## Calculated Young's modulus and longitudinal speed of sound of crystals that contain nickel

The table below lists the Young's modulus and longitudinal speed of sound of 14 crystals that contain nickel, all calculated with r2SCAN in the unnamed code.

```json
[
  {"crystal": "NiB (Cmcm)", "Young's modulus (GPa)": 319.59, "longitudinal speed of sound (km/s)": 7.762},
  {"crystal": "Al4Ni3Ru (P4/mmm)", "Young's modulus (GPa)": 260.84, "longitudinal speed of sound (km/s)": 7.026},
  {"crystal": "HfNiRuSi2 (I-4m2)", "Young's modulus (GPa)": 257.99, "longitudinal speed of sound (km/s)": 6.049},
  {"crystal": "GaNi5P (P4/mmm)", "Young's modulus (GPa)": 257.80, "longitudinal speed of sound (km/s)": 6.398},
  {"crystal": "TiNiO3 (R-3)", "Young's modulus (GPa)": 238.49, "longitudinal speed of sound (km/s)": 7.961},
  {"crystal": "Ta6AlNi (Pm-3)", "Young's modulus (GPa)": 233.40, "longitudinal speed of sound (km/s)": 4.689},
  {"crystal": "Al4Ni3Ru (Im-3m)", "Young's modulus (GPa)": 226.26, "longitudinal speed of sound (km/s)": 6.807},
  {"crystal": "Nb2VNi (Ama2)", "Young's modulus (GPa)": 222.96, "longitudinal speed of sound (km/s)": 6.156},
  {"crystal": "NiAgRu2 (P4/mmm)", "Young's modulus (GPa)": 214.01, "longitudinal speed of sound (km/s)": 5.467},
  {"crystal": "HfTiNi2O6 (R3)", "Young's modulus (GPa)": 213.49, "longitudinal speed of sound (km/s)": 6.559},
  {"crystal": "HfNiO3 (R-3)", "Young's modulus (GPa)": 199.63, "longitudinal speed of sound (km/s)": 5.794},
  {"crystal": "LuNi2 (cubic Laves)", "Young's modulus (GPa)": 156.79, "longitudinal speed of sound (km/s)": 4.438},
  {"crystal": "ZnNiSn2 (P-3m1)", "Young's modulus (GPa)": 103.25, "longitudinal speed of sound (km/s)": 4.181},
  {"crystal": "SrNiWAs2 (I-4m2)", "Young's modulus (GPa)": 67.06, "longitudinal speed of sound (km/s)": 3.784}
]
```

The two ends of the range in Young's modulus are marked by NiB, with 319.59 GPa, and by SrNiWAs2, with 67.06 GPa. Sorting the crystals by longitudinal speed of sound reveals a general tendency for the Young's modulus to be higher where the longitudinal speed of sound is higher. The trend does not hold for every pair. For Al4Ni3Ru (Im-3m) the longitudinal speed of sound is 6.807 km/s, higher than the 6.049 km/s of HfNiRuSi2, but the Young's modulus of Al4Ni3Ru (Im-3m) is 226.26 GPa, which is lower than the 257.99 GPa found for HfNiRuSi2.